**Crystals of space group I4/mcm: electron mean free path at 300 K, mean nearest-neighbour distance and c-axis phonon-limited resistivity at 300 K**

We run the unnamed code with r2SCAN on 9 crystals of space group I4/mcm and report their calculated electron mean free path at 300 K, mean nearest-neighbour distance and c-axis phonon-limited resistivity at 300 K in the table. We derive the mean atomic mass from the formula, not from the calculations.

```
crystal  electron mean free path at 300 K (nm)  mean nearest-neighbour distance (Å)  mean atomic mass (u)  c-axis phonon-limited resistivity at 300 K (μΩ cm)
Al5Co                                      8.0                                 2.49                 32.31                                               50.34
Al2Cu                                     16.0                                 2.50                 39.17                                                5.36
Ir3Ge                                      3.1                                 2.52                162.32                                               72.47
Pd3Ge                                     13.7                                 2.54                 97.97                                               46.93
Al5Cu                                     10.3                                 2.57                 33.08                                                9.95
Hf2Si                                     10.3                                 2.72                128.35                                               14.14
Zr2Si                                      9.9                                 2.77                 70.18                                               11.99
VSb2                                       3.2                                 2.83                 98.15                                               51.81
TaSb2                                      4.1                                 2.90                141.49                                               31.61
```

A longer electron mean free path at 300 K tends to go with a lower c-axis phonon-limited resistivity at 300 K in this set. Pd3Ge and Zr2Si run against this tendency: Pd3Ge has the longer electron mean free path at 300 K of the two (13.7 nm against 9.9 nm), yet its c-axis phonon-limited resistivity at 300 K, 46.93 μΩ cm, is higher than that of Zr2Si, 11.99 μΩ cm. For the 3 crystals that contain aluminium, the mean electron mean free path at 300 K is 11.4 nm, while the remaining crystals average 7.4 nm. Of all entries, Al2Cu has the longest electron mean free path at 300 K, at 16.0 nm, and Ir3Ge has the shortest, at 3.1 nm.